Calculated values of the mean nearest-neighbour distance, minimum direct gap, ionisation energy and surface energy are presented for 17 films that contain nitrogen. The calculations were carried out with the unnamed plane-wave code at the r2SCAN+D3(BJ) level.

```
crystal           crystal structure    film  mean nearest-neighbour distance (Å)  minimum direct gap (eV)  ionisation energy (eV)  surface energy (J/m²)
Si3N4(0001)                  P6_3/m   5.8 Å                                 1.65                      2.8                   6.359                    3.1
ZnCN2(110)                    I-42d   9.3 Å                                 1.39                      4.0                   6.328                    0.5
GaAlN2(100)                   P-4m2  11.0 Å                                 1.87                      2.7                   5.800                    2.5
ZnSiN2(11-20)                  P3m1   7.7 Å                                 1.76                      1.4                   5.271                    1.5
Al2GaInN4(100)                  I-4  11.3 Å                                 1.88                      0.8                   5.049                    3.1
CdCN2(11-20)                   R-3m  15.9 Å                                 1.50                      2.6                   5.045                    0.7
ScAl2InN4(11-20)               P3m1   6.6 Å                                 1.91                      1.8                   4.952                    1.8
MgZn2N2(11-20)                P-3m1   8.3 Å                                 2.04                      0.4                   4.818                    2.2
Al2InAsN2(11-20)               P3m1   7.0 Å                                 1.98                      0.4                   4.811                    0.8
YGaIn2N4(010)                    Cm   7.1 Å                                 2.01                      1.2                   4.608                    1.4
NaScZn4N4(100)                 P2/m  17.3 Å                                 2.06                      1.2                   3.748                    1.1
MgMoN2(11-20)              P6_3/mmc   7.2 Å                                 2.00                      0.2                   3.663                    3.8
Lu3InN4(010)                   C2/m   8.3 Å                                 2.22                      0.6                   3.495                    2.8
Sc4AlGaN6(010)                 C2/m  13.8 Å                                 2.10                      0.9                   3.400                    3.2
Li5NCl2(11-20)                 R-3m   5.4 Å                                 2.09                      1.9                   3.153                    0.7
La4S3N2(100)                   Pnnm  13.6 Å                                 2.50                      1.2                   3.022                    1.3
Mg3N2(11-20)                   R-3c  10.8 Å                                 2.04                      0.9                   2.921                    2.0
```

The ionisation energy and the mean nearest-neighbour distance broadly move in opposite directions: where the former is higher, the latter is usually smaller. Comparing Lu3InN4(010) with Mg3N2(11-20) illustrates a departure from the trend. With an ionisation energy of 3.495 eV against 2.921 eV, Lu3InN4(010) might be expected to follow the pattern, yet its mean nearest-neighbour distance of 2.22 Å is larger than the 2.04 Å found for Mg3N2(11-20). La4S3N2(100) shows the largest mean nearest-neighbour distance of the set (2.50 Å). At the other end lies ZnCN2(110), with 1.39 Å.